### Crystals of space group Cm: calculated volume per atom, Debye temperature and bulk modulus

The following table gives calculated values of volume per atom, Debye temperature and bulk modulus for 10 crystals of space group Cm. The calculations were carried out in UPET at the PET-MAD-S 1.6 level.

<table>
<tr><th>crystal</th><th>volume per atom (Å³)</th><th>elastic Debye temperature (K)</th><th>bulk modulus (GPa)</th></tr>
<tr><td>TaNbAsN</td><td>13.97</td><td>499</td><td>216.0</td></tr>
<tr><td>Sc6AlInN8</td><td>11.09</td><td>820</td><td>201.1</td></tr>
<tr><td>W4Si5Ge3</td><td>13.98</td><td>519</td><td>191.6</td></tr>
<tr><td>AlGa2In3P6</td><td>22.93</td><td>356</td><td>71.8</td></tr>
<tr><td>GaIn3P4</td><td>24.30</td><td>314</td><td>67.5</td></tr>
<tr><td>MgZnH3F</td><td>9.89</td><td>480</td><td>64.8</td></tr>
<tr><td>Ga6Sb3As2P</td><td>25.32</td><td>292</td><td>57.4</td></tr>
<tr><td>Ge2Pb3C</td><td>27.29</td><td>180</td><td>51.8</td></tr>
<tr><td>GaIn2Sb2As</td><td>30.59</td><td>227</td><td>48.1</td></tr>
<tr><td>LaAl2GaSb4</td><td>30.74</td><td>217</td><td>42.5</td></tr>
</table>

- The Debye temperature spans a range from 180 K for Ge2Pb3C up to 820 K for Sc6AlInN8.
- The bulk modulus and the Debye temperature broadly rise together: crystals whose bulk modulus is higher usually also have a higher Debye temperature.
- One pair that departs from this trend is TaNbAsN and Sc6AlInN8. Although the bulk modulus of TaNbAsN is higher (216.0 GPa compared with 201.1 GPa), its Debye temperature of 499 K is lower than the 820 K found for Sc6AlInN8.
- Averaged over the 5 crystals that contain gallium, the Debye temperature comes to 281 K, compared with 500 K for the others.